Crystals that contain oxygen: volume per atom, formation energy and density

This table collects calculated volume per atom, formation energy and density for 7 crystals that contain oxygen, obtained with MACE-MPA-0 in MACE. The mean atomic mass is taken from the formula, so it is not an output of the calculations.

```
crystal,structure,mean atomic mass (u),volume per atom (Å³),formation energy (eV/atom),density (g/cm³)
Ta2NbAsO10,Amm2,49,16.569,-2.442,4.9
Zr2HfNbO8,Pmm2,48,11.398,-3.288,7.1
Mg2HfTiO6,Pmm2,37,14.151,-2.962,4.4
BaCaTa2O6,I-42m,64,13.424,-2.952,7.9
Ba3Hf2TiO9,P4/mmm,64,14.314,-3.417,7.4
Ca4BiAsO,I4mm,66,25.545,-1.655,4.3
GeO2,C2,35,20.207,-1.764,2.9
```

The largest volume per atom belongs to Ca4BiAsO, at 25.545 Å³, while Zr2HfNbO8 has the smallest, at 11.398 Å³. The formation energy and the volume per atom tend to rise together: a higher formation energy usually goes with a larger volume per atom. Compared with Ba3Hf2TiO9, BaCaTa2O6 has a higher formation energy (-2.952 eV/atom against -3.417 eV/atom) but a smaller volume per atom (13.424 Å³ against 14.314 Å³), which runs against the trend. Grouping the crystals shows that the 3 which contain hafnium reach a mean volume per atom of 13.288 Å³, against 18.936 Å³ for the others.

These calculations do not show whether all of these crystals can be made, and some of them exist only on paper.